In this experiment 10 crystals of four elements were calculated with PBE in VASP, and their formation energy, density and volume per atom are set out below. The mean atomic mass is fixed by the composition and is not an outcome of the calculations.

```
crystal       structure  formation energy (eV/atom)  density (g/cm³)  volume per atom (Å³)  mean atomic mass (u)
CaTi2PbO6        P4/mmm                       -2.70            6.018                  12.1                    44
BaHfFe2O6            R3                       -2.20            6.850                  12.7                    52
Sc6InSnC2         Fm-3m                       -0.77            4.665                  18.8                    53
HfCoNiSi2          F222                       -0.74            8.673                  13.5                    70
Cd5TeSeS3          Imm2                       -0.58            5.006                  28.7                    86
Co2Ni2Si3Ge          P1                       -0.46            6.594                  12.3                    49
Hf3TiSi2Ge2        Fmmm                       -0.44            9.194                  17.7                    98
Si2GeSnS8            P3                       -0.24            2.186                  31.9                    42
Ga3In3Sb4As2         Cm                       -0.16            5.336                  30.9                    99
Hg4TeSe2S            Pm                       -0.15            7.420                  31.3                   140
```

No crystal in the table exceeds Si2GeSnS8 in volume per atom (31.9 Å³), and none falls below CaTi2PbO6 (12.1 Å³). Sorting the table by volume per atom shows the formation energy increasing for the most part.

An exception is Sc6InSnC2: its volume per atom is larger than that of Co2Ni2Si3Ge (18.8 Å³ against 12.3 Å³), yet its formation energy is lower (-0.77 eV/atom against -0.46 eV/atom). Cd5TeSeS3 and Hf3TiSi2Ge2 likewise depart from the tendency. With 28.7 Å³ against 17.7 Å³, Cd5TeSeS3 has the larger volume per atom, but its formation energy (-0.58 eV/atom) is lower than that of Hf3TiSi2Ge2 (-0.44 eV/atom). The 3 crystals that contain sulfur have a mean volume per atom of 30.6 Å³, the remainder one of 16.9 Å³.